We report the minimum direct gap, ionisation energy and electron affinity of 9 films with (11-20) faces that contain selenium. The values were obtained from HSE06 calculations in the unnamed code. All structures were first relaxed with PBEsol, a method other than the one used here.

```
crystal,crystal structure,film,minimum direct gap (eV),ionisation energy (eV),electron affinity (eV)
CdPbSeS(11-20),R3m,4.2 Å,2.51,5.649,3.1
Hg2TeSe(11-20),P3m1,4.5 Å,2.23,5.708,3.5
ZnHgTeSe(11-20),R3m,8.6 Å,1.73,5.780,4.1
NaAuSe(11-20),P6_3/mmc,8.8 Å,3.10,5.819,2.8
ZnHgSeS(11-20),P3m1,10.1 Å,1.93,6.048,4.1
Cd5TeSeS3(11-20),R3m,8.5 Å,2.27,6.154,3.9
MgZn4Se4S(11-20),R3m,6.0 Å,3.21,6.374,3.2
MgZnSe2(11-20),R3m,12.2 Å,3.18,6.571,3.4
La2MgHfSeO5(11-20),–,"11 Å, Se at the surface",3.76,7.526,3.8
```

Of all crystals listed, La2MgHfSeO5(11-20) has the largest minimum direct gap (3.76 eV), while ZnHgTeSe(11-20) has the smallest minimum direct gap (1.73 eV). On the whole, the ionisation energy and the minimum direct gap rise together, with a higher ionisation energy mostly matching a larger minimum direct gap.

ZnHgSeS(11-20) and CdPbSeS(11-20) run against this tendency. ZnHgSeS(11-20) has the higher ionisation energy of the two (6.048 eV against 5.649 eV), yet its minimum direct gap is smaller (1.93 eV against 2.51 eV). The same kind of deviation occurs for Cd5TeSeS3(11-20) and NaAuSe(11-20). Cd5TeSeS3(11-20) shows the higher ionisation energy of the two, 6.154 eV compared with 5.819 eV. Its minimum direct gap is still smaller than that of NaAuSe(11-20), 2.27 eV compared with 3.10 eV. A similar ionisation energy does not guarantee a similar minimum direct gap. ZnHgTeSe(11-20) and NaAuSe(11-20) have an ionisation energy of 5.780 eV and 5.819 eV but a minimum direct gap of 1.73 eV and 3.10 eV. Separating the 3 crystals that contain magnesium from the rest gives mean minimum direct gap values of 3.38 eV and 2.29 eV, respectively.